Crystals that contain gallium: band gap and refractive index

For 7 crystals that contain gallium, the band gap and refractive index shown below come from calculations with EV93, run in VASP. The structures themselves come from an earlier relaxation with r2SCAN. Of all the numbers in the table, only the mean atomic mass is fixed by the formula instead of calculated.

| crystal | band gap (eV) | mean atomic mass (u) | long-wavelength refractive index |
|---|---|---|---|
| MgGa2Se4 (I-42m) | 1.8 | 69 | 2.42 |
| AlGaCu2S4 (I-4) | 1.7 | 44 | 2.58 |
| LiGaS2 (I-42d) | 3.7 | 35 | 2.11 |
| MgGa2O4 (R3m) | 3.0 | 33 | 1.90 |
| Mg2AlGa3O8 (Cm) | 3.3 | 29 | 1.86 |
| MgAlGaO4 (Cm) | 3.6 | 26 | 1.82 |
| Mg2Al3GaO8 (Cm) | 4.5 | 23 | 1.77 |

AlGaCu2S4 tops the list for refractive index with 2.58, while Mg2Al3GaO8 comes last with 1.77. By and large, the higher the mean atomic mass, the higher the refractive index. The tendency has exceptions, among them MgGa2Se4 and AlGaCu2S4. Although the mean atomic mass of MgGa2Se4 is higher, at 69 u against 44 u, its refractive index is lower: 2.42 against 2.58. Split the table in two. The 4 crystals that contain oxygen average 1.84 in refractive index, the remainder 2.37.